Mean nearest-neighbour distance and density for a set of crystals of two elements

Calculations with EAM in LAMMPS gave the mean nearest-neighbour distance and density of 8 crystals of two elements, which are listed here. No calculation is involved in the mean atomic mass, which is determined by the formula.

| crystal | structure | mean atomic mass (u) | mean nearest-neighbour distance (Å) | density (g/cm³) |
|---|---|---|---|---|
| CuAu3 | P4/mmm | 163.61 | 2.721 | 17.6 |
| Al6Cu | C2/m | 32.21 | 2.639 | 3.6 |
| AgW3 | Fm-3m | 164.85 | 2.786 | 16.4 |
| Ta3Ni | Cu3Au type | 150.39 | 2.778 | 16.5 |
| Fe3Pd | Fm-3m | 68.49 | 2.522 | 9.2 |
| TiTa | CsCl type | 114.41 | 2.851 | 10.6 |
| PtW3 | P2/m | 186.65 | 2.715 | 19.1 |
| Ti5Al | P-62m | 44.39 | 2.895 | 4.2 |

Of the crystals listed, Ti5Al has the largest mean nearest-neighbour distance (2.895 Å) and Fe3Pd the smallest mean nearest-neighbour distance (2.522 Å). The mean atomic mass varies without clear dependence on the mean nearest-neighbour distance in this table.